### Table of bulk modulus, maximum zone-centre phonon frequency without LO shift and volume per atom for crystals that contain indium

For 12 crystals that contain indium I give here the bulk modulus, maximum zone-centre phonon frequency without LO shift and volume per atom. The values come from my own calculations with LDA, run in CP2K.

| crystal | structure | bulk modulus (GPa) | max. phonon at Γ, no LO shift (cm⁻¹) | volume per atom (Å³) |
|---|---|---|---|---|
| In4Sb3P | Pmm2 | 51.0 | 300 | 31.3 |
| AlInBiAs | R3m | 52.5 | 349 | 29.1 |
| In5TlBi6 | P-4m2 | 43.1 | 122 | 28.9 |
| AlIn5Bi6 | P-4m2 | 42.0 | 187 | 28.4 |
| GaIn3BiAs3 | Amm2 | 53.3 | 219 | 28.4 |
| InAs | wurtzite | 59.4 | 220 | 27.6 |
| In3As2P | Imm2 | 63.1 | 315 | 26.7 |
| In2AsP | R3m | 64.1 | 311 | 26.2 |
| AlInS3 | R32 | 95.6 | 379 | 19.1 |
| InB3P4 | P-43m | 129.5 | 658 | 14.4 |
| ScInO3 | R3c | 188.9 | 645 | 11.9 |
| Sc2InN3 | P-3m1 | 215.3 | 630 | 11.4 |

- I see a general tendency for the bulk modulus to be higher in crystals whose maximum zone-centre phonon frequency without LO shift is higher.
- In4Sb3P has a higher maximum zone-centre phonon frequency without LO shift than GaIn3BiAs3 (300 cm⁻¹ against 219 cm⁻¹), yet its bulk modulus is lower: 51.0 GPa against 53.3 GPa.
- The highest maximum zone-centre phonon frequency without LO shift in the table belongs to InB3P4 (658 cm⁻¹), the lowest to In5TlBi6 (122 cm⁻¹).